### Computed mean nearest-neighbour distance, density of states near the Fermi level and surface energy of films with (100) faces that contain palladium

What you see in the table are the mean nearest-neighbour distance, density of states near the Fermi level and surface energy of 10 films with (100) faces that contain palladium, calculated with PBEsol using Quantum ESPRESSO 7.5.

```
crystal,crystal structure,film,mean nearest-neighbour distance (Å),DOS within 0.2 eV of the Fermi level (states/eV per atom),surface energy (J/m²)
Li4NiPdAs4(100),C2/m,12.6 Å,2.513,0.2,0.347
LaPd2Sb2(100),P4/nmm,4.6 Å,2.715,0.6,0.803
Sr2AlPd2(100),Fdd2,10.2 Å,2.714,0.7,0.963
SrFePdGe2(100),I-4m2,8.5 Å,2.542,0.7,1.229
TiPdSi2(100),P2_1/m,9.7 Å,2.434,0.5,1.453
Pd4S(100),P-42_1c,10.2 Å,2.300,0.8,1.691
NiPdSi2(100),Pmn2_1,6.8 Å,2.284,0.4,1.807
Ti2Pd(100),I4/mmm,6.2 Å,2.627,1.2,2.265
NbPd3(100),I4/mmm,7.8 Å,2.649,0.9,2.425
Co6Pd(100),C2/m,7.8 Å,2.355,1.2,2.967
```

The surface energy and the density of states near the Fermi level mostly go up together here. Where the surface energy is higher, the density of states near the Fermi level is usually higher too. One pair that breaks the pattern is NiPdSi2(100) and Sr2AlPd2(100). The surface energy of NiPdSi2(100) is 1.807 J/m² and that of Sr2AlPd2(100) is 0.963 J/m², yet the density of states near the Fermi level of NiPdSi2(100), 0.4 states/eV per atom, is lower than the 0.7 states/eV per atom of Sr2AlPd2(100).